## Crystals that contain calcium: maximum atomic spin moments

The following 10 crystals that contain calcium were calculated with r2SCAN in VASP, and the table reports their maximum atomic spin moments. The crystal structures used here had previously been relaxed with PBE+U. Of the quantities listed, the mean atomic mass is the one determined by the formula and not by the calculations.

```
crystal,mean atomic mass (u),max. spin moment of an atom (μB)
CaAl3NiO7 (Cmme),24.31,0.99
CaYVO4 (Cmcm),34.85,1.67
Ca4Ni3F14 (P-62m),28.68,1.75
Ca4Ni6MoO16 (Fmm2),32.01,1.84
CaV3CoO10 (P-1),27.46,2.90
Sr2CaCr6O12 (P-6),34.25,2.94
Ca2Fe2CuO5 (Cmmm),33.54,3.53
Ca3Ta2FeO9 (C2),45.46,3.63
CaV3FeO10 (P-1),27.25,3.98
Ca3TiFe2O8 (P2_1),29.13,4.09
```

In this set of crystals, the maximum atomic spin moment shows no clear dependence on the mean atomic mass.